Films with (111) faces: work function and density of states near the Fermi level

The table lists the work function and density of states near the Fermi level of 9 films with (111) faces, calculated with optB86b-vdW in VASP. Prior to these calculations, each structure was relaxed using PBE.

\begin{tabular}{lrrrr}
\hline
crystal & crystal structure & film & work function (eV) & DOS within 0.2 eV of the Fermi level (states/eV per atom) \\
\hline
Ti3H4I2(111) & – & 8 Å, I at the surface & 3.05 & 0.5 \\
Ti3H4Cl2(111) & – & 8 Å, Cl at the surface & 3.98 & 0.4 \\
Ti3H4F2(111) & – & 8 Å, F at the surface & 4.27 & 0.6 \\
TiH2(111) & – & 8 Å, H at the surface & 4.34 & 0.8 \\
W(111) & – & 7 Å, W at the surface & 4.51 & 1.0 \\
MnZn3(111) & Cu3Au type & 8.8 Å & 4.55 & 0.6 \\
FeW3(111) & – & 7 Å, Fe at the surface & 4.62 & 1.0 \\
HfRh3(111) & Cu3Au type & 6.8 Å & 4.89 & 1.2 \\
CoSi2(111) & fluorite & 9.3 Å & 5.34 & 0.7 \\
\hline
\end{tabular}

- Crystals with a higher density of states near the Fermi level tend to have a larger work function as well.
- W(111) runs against this trend: its density of states near the Fermi level is higher than that of CoSi2(111) (1.0 states/eV per atom against 0.7 states/eV per atom), yet its work function, at 4.51 eV, is smaller than the 5.34 eV of CoSi2(111).
- A further case is TiH2(111) against MnZn3(111). With 0.8 states/eV per atom, TiH2(111) has the higher density of states near the Fermi level (against 0.6 states/eV per atom), but its work function is smaller, at 4.34 eV compared with 4.55 eV.
- The 4 crystals that contain titanium have a mean work function of 3.91 eV, the others 4.78 eV.